# Calculated maximum atomic spin moment and electron affinity: single layers

Each row is one of 6 single layers, with its maximum atomic spin moment and electron affinity as calculated with r2SCAN+rVV10 in VASP. Just so it's clear where the structures come from, they had been relaxed with r2SCAN beforehand, not with the method used for these values.

```
crystal  max. spin moment of an atom (μB)  electron affinity (eV)
TiBr3                                0.90                     4.9
VCl3                                 1.86                     6.1
VClO                                 1.88                     5.5
VBrO                                 1.88                     5.3
FeH2O2                               3.67                     1.1
FeCl3                                3.99                     6.6
```

As for maximum atomic spin moment and electron affinity, I can't see a clear link between them in these numbers. Split the table into the 3 crystals that contain chlorine and the others, and the mean electron affinity is 6.1 eV for the first group and 3.8 eV for the second. Nothing in the table has an electron affinity above that of FeCl3, 6.6 eV, or below that of FeH2O2, 1.1 eV.